**Summary of band gap on the k-point mesh and net spin moment per atom for crystals of space group Im-3m**

Listed below are 12 crystals of space group Im-3m together with their band gap on the k-point mesh and net spin moment per atom. These values were obtained from r2SCAN calculations in VASP. The geometries were taken from an earlier relaxation with PBE+U. Gaps under 0.1 eV are given as zero.

```
crystal      gap on the k-point mesh (eV)  net moment per atom (μB)
Rb4Mn3ZnF12                          2.81                      0.25
K4MgNi3F12                           2.80                      0.10
K4Mn3ZnF12                           2.52                      0.25
Cs4Co3NiF12                          1.92                      0.05
Na4Mn3ZnF12                          1.46                      0.25
Na4MgFe3F12                          0.74                      0.60
Cs4Fe3NiF12                          0.46                      0.50
Ni3AsF12                             0.00                      0.31
Ba4Mn3WO12                           0.00                      0.55
Na4MnCu3F12                          0.00                      0.28
Mn3IrF12                             0.00                      0.75
Mn3BiF12                             0.00                      0.75
```

Averaged over the 4 crystals that contain nickel, the net spin moment per atom is 0.24 μB. For the others, the average is 0.46 μB. As a rule, though not without exceptions, the crystals with the larger net spin moment per atom are those with the smaller band gap on the k-point mesh. The tendency is not followed by Na4MgFe3F12 and Na4MnCu3F12. Here Na4MgFe3F12 has the larger net spin moment per atom, 0.60 μB compared with 0.28 μB, while its band gap on the k-point mesh of 0.74 eV is larger than the value of 0.00 eV for Na4MnCu3F12. The comparison of Rb4Mn3ZnF12 with Cs4Co3NiF12 also runs counter to the tendency, since Rb4Mn3ZnF12 has a larger net spin moment per atom than Cs4Co3NiF12, 0.25 μB against 0.05 μB, but its band gap on the k-point mesh of 2.81 eV is larger than the 1.92 eV found for Cs4Co3NiF12.